**Table of maximum zone-centre phonon frequency without LO shift, formation energy, density and transverse speed of sound for crystals of space group C2/m**

For 14 crystals of space group C2/m, the maximum zone-centre phonon frequency without LO shift, formation energy, density and transverse speed of sound were calculated with PET-OMat-S, using UPET, and are summarised in the table.

```
crystal     max. phonon at Γ, no LO shift (cm⁻¹)  formation energy (eV/atom)  density (g/cm³)  transverse speed of sound (km/s)
Sc4Al3N7                                  736.63                     −1.5887              4.1                               6.0
ZrHf2MoC4                                 689.68                     −0.7288             10.2                               4.2
ScAl2In2N5                                687.41                     −0.6477              6.0                               4.4
HfNb4N5                                   626.88                     −1.1354              9.2                               3.6
ZrNbN2                                    525.46                     −1.3832              7.6                               3.7
ZrHf3N4                                   503.90                     −1.8155             12.0                               3.3
Zr5Hf2N7                                  503.52                     −1.8213              9.0                               3.8
Al5Ni2                                    377.23                     −0.3321              4.3                               3.1
TiTaAl6                                   341.58                     −0.3628              5.1                               4.0
Fe5Ni                                     298.10                      0.0175              8.1                               2.9
Mn2Fe2Co                                  293.55                      0.0612              8.3                               3.1
Co4Ru                                     238.55                      0.1220              9.7                               3.1
Nb5Ag3                                    221.75                      0.3049              9.0                               2.0
Cu2Pd5                                    208.99                     −0.0673             10.9                               2.0
```

Crystals with a higher maximum zone-centre phonon frequency without LO shift tend to have a higher transverse speed of sound as well, though not without exceptions. One departure from this is found for HfNb4N5 compared with TiTaAl6. The maximum zone-centre phonon frequency without LO shift is higher for HfNb4N5 (626.88 cm⁻¹ against 341.58 cm⁻¹), but the transverse speed of sound is lower (3.6 km/s against 4.0 km/s). For Fe5Ni, a higher maximum zone-centre phonon frequency without LO shift is obtained than for Co4Ru (298.10 cm⁻¹ against 238.55 cm⁻¹). Even so, the transverse speed of sound of Fe5Ni (2.9 km/s) is lower than that of Co4Ru (3.1 km/s), so this pair runs counter to the tendency as well. If the table is divided, the 6 crystals that contain nitrogen give a mean maximum zone-centre phonon frequency without LO shift of 597.30 cm⁻¹, and the others give 333.68 cm⁻¹. Of the crystals listed, Sc4Al3N7 has the highest maximum zone-centre phonon frequency without LO shift, at 736.63 cm⁻¹, and Cu2Pd5 the lowest, at 208.99 cm⁻¹.